This table gives the band gaps for 8 crystals of four elements. The values come from calculations with r2SCAN, done in VASP. The structures used here come from an earlier relaxation with PBEsol. The mean atomic mass depends only on the formula, not on the calculations.

\begin{tabular}{lrr}
\hline
crystal & mean atomic mass (u) & band gap (eV) \\
\hline
Fe2CoNi2Pt3 (Cmmm) & 109.2 & 0.000 \\
ZrPtPb3S7 (I4mm) & 94.4 & 0.000 \\
Mn3Fe2Ni4Pt3 (Pm) & 91.4 & 0.000 \\
Zr2VMn4W (R-3m) & 79.6 & 0.000 \\
Sr2HfPbO6 (Pmm2) & 65.7 & 1.394 \\
Ga2CuAgO4 (P-6m2) & 46.9 & 0.678 \\
ScZn2InO5 (P6\_3/mmc) & 41.2 & 2.156 \\
Sc2InBN4 (P2/m) & 33.9 & 0.660 \\
\hline
\end{tabular}

The 3 crystals that contain oxygen have a mean band gap of 1.409 eV. For the others, the mean is 0.132 eV. The mean atomic mass and the band gap tend to move in opposite directions. Where the mean atomic mass is higher, the band gap is mostly smaller. The tendency fails for Sr2HfPbO6 and Sc2InBN4. Of the two, Sr2HfPbO6 has the higher mean atomic mass, with 65.7 u against 33.9 u. But the band gap of Sr2HfPbO6 is larger: 1.394 eV against 0.660 eV.

Some of these crystals exist only on paper. Calculations like these do not show whether they can be made.